**Crystals that contain indium: estimated Vickers hardness, longitudinal speed of sound and minimum optical phonon frequency**

Calculations with PET-OMat-S, performed in UPET, provide the estimated Vickers hardness, longitudinal speed of sound and minimum optical phonon frequency of 12 crystals that contain indium, which are shown in the table.

| crystal | structure | estimated Vickers hardness (GPa) | longitudinal speed of sound (km/s) | min. optical phonon at Γ (cm⁻¹) |
|---|---|---|---|---|
| Ga2InSb3 | P6_3mc | 3.4 | 3.6 | 24 |
| In5SbAs3P | R3m | 3.5 | 3.9 | 27 |
| Al3InSb3As | Cm | 3.9 | 4.3 | 37 |
| Ga3InSb3As | Cm | 3.9 | 3.9 | 36 |
| In4SbP2N | Pmm2 | 4.1 | 4.2 | 40 |
| GaInSbP | R3m | 4.4 | 4.2 | 47 |
| Ga2In2SbP3 | Amm2 | 4.5 | 4.5 | 37 |
| Al3In2As5 | R3m | 4.9 | 4.8 | 35 |
| AlIn4P5 | Imm2 | 5.2 | 5.1 | 57 |
| AlIn2P3 | I-4m2 | 5.5 | 5.4 | 66 |
| Al3InP2N2 | Pm | 8.5 | 7.1 | 86 |
| Ga5In3N8 | P3m1 | 12.0 | 6.3 | 46 |

- Of all the entries, Ga2InSb3 shows the lowest minimum optical phonon frequency and Al3InP2N2 the highest, with values of 24 cm⁻¹ and 86 cm⁻¹ respectively.
- A higher estimated Vickers hardness usually goes together with a higher minimum optical phonon frequency in this table.
- The comparison of Al3In2As5 with In4SbP2N runs against this pattern. Although Al3In2As5 has a higher estimated Vickers hardness (4.9 GPa versus 4.1 GPa), its minimum optical phonon frequency of 35 cm⁻¹ is lower than that of In4SbP2N (40 cm⁻¹).
- Ga5In3N8 and AlIn4P5 also do not follow the tendency. Of the two, Ga5In3N8 has the higher estimated Vickers hardness, 12.0 GPa against 5.2 GPa. Its minimum optical phonon frequency, however, is lower, at 46 cm⁻¹ against 57 cm⁻¹ for AlIn4P5.
- The 7 crystals that contain antimony have a mean minimum optical phonon frequency of 35 cm⁻¹, compared with 58 cm⁻¹ for the others.